The following 7 films with (001) faces were calculated with PBEsol in VASP, and the table gives their density of states near the Fermi level, surface energy, mean nearest-neighbour distance and work function.

```
crystal	crystal structure	film	DOS within 0.2 eV of the Fermi level (states/eV per atom)	surface energy (J/m²)	mean nearest-neighbour distance (Å)	work function (eV)
LaSi(001)	Pnma	6.0 Å	0.8	1.11	2.6955	3.0
Al2Cu(001)	Immm	12.4 Å	0.3	1.13	2.6527	4.0
Au(001)	fcc	16.3 Å	0.3	1.16	2.8704	5.2
Ag2Pt3(001)	C2/m	4.5 Å	0.9	1.54	2.6927	4.5
Ti2N(001)	I4_1/amd	11.0 Å	0.6	2.15	2.0377	3.6
AlCo(001)	P2_13	9.1 Å	1.2	2.40	2.3621	4.6
Co(001)	fcc	8.7 Å	1.2	2.93	2.4144	4.8
```

In this table the surface energy is highest for Co(001) and lowest for LaSi(001), with values of 2.93 J/m² and 1.11 J/m². There is a tendency for the density of states near the Fermi level to be higher in crystals whose surface energy is higher, with some exceptions. Au(001) and LaSi(001) do not follow this tendency. Au(001) has the higher surface energy (1.16 J/m² against 1.11 J/m²), but its density of states near the Fermi level (0.3 states/eV per atom) is lower than that of LaSi(001) (0.8 states/eV per atom). The surface energy of LaSi(001) (1.11 J/m²) is close to that of Al2Cu(001) (1.13 J/m²), while their densities of states near the Fermi level differ markedly: 0.8 states/eV per atom against 0.3 states/eV per atom.